# Maximum shift of a host atom, defect formation energy and outward shift of the neighbours of point defects in crystals that contain titanium from calculation

For 8 point defects in crystals that contain titanium, we calculated the maximum shift of a host atom, defect formation energy and outward shift of the neighbours with PET-MAD-S 1.6, using UPET. The results are given below.

| crystal | crystal structure | defect | max. shift of a host atom (Å) | defect formation energy (eV) | mean outward shift of neighbours (Å) |
|---|---|---|---|---|---|
| Ti2TaAl8Ru | Amm2 | Ta-on-Ti antisite (site 2 of 2), cell of 36 atoms | 0.01 | 0.64 | 0.0 |
| TiB2 | P6/mmm | Ti vacancy, cell of 23 atoms | 0.01 | 1.52 | 0.0 |
| Zr2Ti3N5 | C2/m | Ti-on-Zr antisite, cell of 30 atoms | 0.06 | -0.04 | -0.1 |
| TiMoN | P31m | N vacancy (site 2 of 2), cell of 26 atoms | 0.07 | 3.77 | 0.0 |
| Ti3TaSi4 | Pmmm | Ta-on-Ti antisite (site 2 of 3), cell of 32 atoms | 0.08 | 0.72 | 0.0 |
| Ti2C | Fd-3m | Ti vacancy, cell of 23 atoms | 0.08 | 4.91 | 0.1 |
| TiCu4As2P2 | P4/mmm | As-on-Ti antisite, cell of 36 atoms | 0.10 | 4.07 | 0.1 |
| TiSiGeC | P3m1 | Si vacancy, cell of 35 atoms | 0.42 | 1.98 | 0.1 |

Crystals with a larger maximum shift of a host atom tend to have a larger outward shift of the neighbours as well. Compared with the Ta-on-Ti antisite in Ti2TaAl8Ru, the Ti-on-Zr antisite in Zr2Ti3N5 has a larger maximum shift of a host atom (0.06 Å against 0.01 Å) but a smaller outward shift of the neighbours (-0.1 Å against 0.0 Å), contrary to the trend.

All defects are treated as neutral, with energies given for atoms exchanged with the pure elements.